We look at 15 crystals that contain titanium. The table gives their elastic constant C33 and effective hole mass. The values were calculated in the unnamed code with PBE.

```
crystal             C33 (GPa)  hole mass (mₑ)
HfTi2Pb3O9 (P4mm)       37.64           0.616
Ti2SnPb3O9 (P4mm)       50.58           0.719
HfTiPb2O6 (P4mm)        72.63           0.574
TiSn3S8 (R-3m)          81.81           1.000
Ti2ZnGeO6 (R3)         140.42           4.508
Lu4Ti3O12 (R-3)        171.70           0.918
CaTiSO2 (P3m1)         180.32           0.802
MgTi2GeO6 (R3)         185.32           6.188
Mg4Ti2SiGeO12 (R3)     273.89           1.640
ZrTiPb2O6 (P4/mmm)     281.34           0.458
ZrHfTiGeO8 (I-4)       288.08           2.141
HfTiPb2O6 (P4/mmm)     292.91           0.467
TiSiC2 (P-4m2)         293.08           1.238
TiSi2C3 (I-4m2)        319.42           0.723
KScTi2O6 (P4/mmm)      375.27           1.442
```

KScTi2O6 has the highest elastic constant C33 in the table, 375.27 GPa. The lowest elastic constant C33 belongs to HfTi2Pb3O9, with 37.64 GPa. There is no clear connection between the elastic constant C33 and the effective hole mass in these data. Split the table in two. The 3 crystals that contain silicon have a mean elastic constant C33 of 295.46 GPa. The rest have 179.83 GPa.